**Results for crystals of space group I4mm that contain copper: bulk modulus, formation energy and mean nearest-neighbour distance**

This table gives the bulk modulus, formation energy and mean nearest-neighbour distance of 9 crystals of space group I4mm that contain copper as calculated with PET-OMat-S in UPET 0.3.1.

| crystal | bulk modulus (GPa) | formation energy (eV/atom) | mean nearest-neighbour distance (Å) |
|---|---|---|---|
| CoCu3Ag | 135 | 0.15 | 2.5463 |
| CoNiCu | 175 | 0.06 | 2.4589 |
| Mn4Fe3Co4Ni4Cu | 159 | -0.02 | 2.4485 |
| Al6CuRuMo | 104 | -0.04 | 2.5318 |
| Sc2Hf2CuAg3 | 92 | -0.10 | 2.8845 |
| Sc2Hf2Cu3Ag | 95 | -0.15 | 2.8161 |
| Al6CuIrMo | 106 | -0.17 | 2.5389 |
| Cu2AuPdSn2 | 93 | -0.18 | 2.6941 |
| BaAl3Cu | 52 | -0.22 | 2.7579 |

The bulk modulus spans from 52 GPa for BaAl3Cu to 175 GPa for CoNiCu. Crystals with a higher bulk modulus tend to have a smaller mean nearest-neighbour distance. The bulk modulus of CoCu3Ag is higher than that of Al6CuRuMo, 135 GPa compared with 104 GPa, and still its mean nearest-neighbour distance is larger: 2.5463 Å for CoCu3Ag, 2.5318 Å for Al6CuRuMo. If only the 3 crystals that contain cobalt are taken, the mean bulk modulus is 156 GPa. For the crystals that remain it is 90 GPa.